We report here the maximum gap near the Fermi level, change in volume per atom, substitution energy and distance to the site's neighbours of 10 aluminium-doped crystals. Each value comes from a PBE calculation run in GPAW.

```json
[
  {"crystal": "Si3Ge3N8", "crystal structure": "Pm", "defect": "Al-doped, cell of 28 atoms", "max. gap near the Fermi level (eV)": 3.1, "change in volume (%)": 0.2, "substitution energy (eV)": -1.204, "mean distance to neighbours (Å)": 1.8413},
  {"crystal": "Ge3N4", "crystal structure": "P6_3/m", "defect": "Al-doped, cell of 28 atoms", "max. gap near the Fermi level (eV)": 1.9, "change in volume (%)": 0.3, "substitution energy (eV)": -1.280, "mean distance to neighbours (Å)": 1.8662},
  {"crystal": "SiGeO4", "crystal structure": "P-42_1m", "defect": "Al-doped, cell of 24 atoms", "max. gap near the Fermi level (eV)": 2.6, "change in volume (%)": 1.9, "substitution energy (eV)": 0.648, "mean distance to neighbours (Å)": 1.8976},
  {"crystal": "Si5SnC6", "crystal structure": "Cm", "defect": "Al-doped, cell of 48 atoms", "max. gap near the Fermi level (eV)": 1.4, "change in volume (%)": -1.2, "substitution energy (eV)": -0.913, "mean distance to neighbours (Å)": 2.0198},
  {"crystal": "Zn6SeS5", "crystal structure": "P3m1", "defect": "Al-doped, cell of 36 atoms", "max. gap near the Fermi level (eV)": 1.3, "change in volume (%)": 1.5, "substitution energy (eV)": 0.946, "mean distance to neighbours (Å)": 2.3168},
  {"crystal": "ZnCdSeS", "crystal structure": "R3m", "defect": "Al-doped, cell of 28 atoms", "max. gap near the Fermi level (eV)": 0.5, "change in volume (%)": 1.5, "substitution energy (eV)": 0.387, "mean distance to neighbours (Å)": 2.3846},
  {"crystal": "Si4Ge", "crystal structure": "Cm", "defect": "Al-doped, cell of 30 atoms", "max. gap near the Fermi level (eV)": 0.6, "change in volume (%)": 0.9, "substitution energy (eV)": 0.699, "mean distance to neighbours (Å)": 2.4561},
  {"crystal": "ZnSe", "crystal structure": "zinc blende", "defect": "Al-doped, cell of 32 atoms", "max. gap near the Fermi level (eV)": 1.1, "change in volume (%)": 1.8, "substitution energy (eV)": 0.904, "mean distance to neighbours (Å)": 2.4576},
  {"crystal": "SiGe", "crystal structure": "Cm", "defect": "Al-doped, cell of 24 atoms", "max. gap near the Fermi level (eV)": 0.4, "change in volume (%)": 1.2, "substitution energy (eV)": 0.548, "mean distance to neighbours (Å)": 2.4621},
  {"crystal": "TiPtGe", "crystal structure": "half-Heusler", "defect": "Al-doped, cell of 24 atoms", "max. gap near the Fermi level (eV)": 0.8, "change in volume (%)": 0.3, "substitution energy (eV)": 0.324, "mean distance to neighbours (Å)": 2.5849}
]
```

The maximum gap near the Fermi level and the distance to the site's neighbours tend to move in opposite directions: a larger maximum gap near the Fermi level usually comes with a smaller distance to the site's neighbours. Not every pair follows the rule. For Al-doped ZnSe the maximum gap near the Fermi level is 1.1 eV and for Al-doped ZnCdSeS it is 0.5 eV, yet the distance to the site's neighbours of Al-doped ZnSe (2.4576 Å) is larger than that of Al-doped ZnCdSeS (2.3846 Å). The largest maximum gap near the Fermi level in the table belongs to Al-doped Si3Ge3N8, at 3.1 eV, and the smallest to Al-doped SiGe, at 0.4 eV. The defects are treated as neutral. Atoms added or removed are exchanged with the pure elements, and the energies are given on that basis.